Calculated minimum direct gaps for crystals that contain tellurium

For 16 crystals that contain tellurium, the minimum direct gaps were calculated with PBEsol in Elk 10.4.9, and the results are collected below. The crystal structures had been relaxed beforehand with a different method, r2SCAN. The mean atomic mass listed here follows from the formula and is not an outcome of the calculations.

```
crystal,mean atomic mass (u),minimum direct gap (eV)
CaTe (rock salt),83.8,2.569
Ca3Te2Se (P-6m2),75.7,2.453
MgTe (wurtzite),76.0,2.354
Ca2TeSe (P-6m2),71.7,2.323
CaTe (NiAs type),83.8,1.878
Ga2TeSeS (Cc),75.6,1.849
TaCuAg2Te4 (P-42m),121.3,1.626
ZnBeTeSe (Pmm2),70.2,1.393
ZnTe (wurtzite),96.5,1.156
ZnTe (zinc blende),96.5,1.130
HgTe (P3_121),164.1,0.788
ZnCdTe2 (I-42d),108.2,0.788
PbTe (rock salt),167.4,0.734
ZnCdTe2 (P-4m2),108.2,0.723
ZnCdTe2 (R3m),108.2,0.616
Cd2TeSe (P-4m2),107.8,0.338
```

The mean atomic mass and the minimum direct gap largely run against each other: a higher mean atomic mass usually comes with a smaller minimum direct gap. CaTe (rock salt) and ZnBeTeSe provide a counterexample. The mean atomic mass of CaTe (rock salt) is higher (83.8 u against 70.2 u), but the minimum direct gap of CaTe (rock salt) is larger (2.569 eV against 1.393 eV). The mean minimum direct gap is 2.306 eV for the 4 crystals that contain calcium and 1.125 eV for those that do not. At 2.569 eV, the minimum direct gap of CaTe (rock salt) is the largest in the table. At the other end stands Cd2TeSe, whose minimum direct gap of 0.338 eV is the smallest.